The table lists the volume per atom, density and effective electron mass of 9 crystals that contain selenium, calculated with rev-vdW-DF2 in VASP 6.6.1.

| crystal | volume per atom (Å³) | density (g/cm³) | electron mass (mₑ) |
|---|---|---|---|
| ZnSn7Se8 (Cm) | 26.904 | 5.89 | 0.78 |
| Zn4Te3Se (P4mm) | 26.149 | 5.74 | 0.26 |
| Ge3SnTeSe3 (Pm) | 25.658 | 5.67 | 0.23 |
| HfSe2 (CdI2 type) | 24.825 | 7.50 | 0.42 |
| Hf3Se5S (R3) | 24.404 | 7.28 | 0.44 |
| Sc2Ge2Se5 (P-3m1) | 23.480 | 4.95 | 0.24 |
| Ge4Se3S (Pmc2_1) | 22.838 | 5.09 | 0.23 |
| Ge4Se3S (P2_1) | 22.803 | 5.09 | 0.24 |
| Mo2TeSeS2 (P3m1) | 20.245 | 6.32 | 0.59 |

The effective electron mass and the density tend to rise together across the table. The tendency does not hold for ZnSn7Se8 and HfSe2. Although ZnSn7Se8 has a larger effective electron mass, 0.78 mₑ against 0.42 mₑ, its density of 5.89 g/cm³ is lower than the 7.50 g/cm³ of HfSe2. A similar exception appears for Sc2Ge2Se5 relative to Ge3SnTeSe3. Its effective electron mass is larger (0.24 mₑ against 0.23 mₑ), while its density is lower (4.95 g/cm³ against 5.67 g/cm³). For the 4 crystals that contain germanium, the mean effective electron mass is 0.23 mₑ, against 0.50 mₑ for the rest.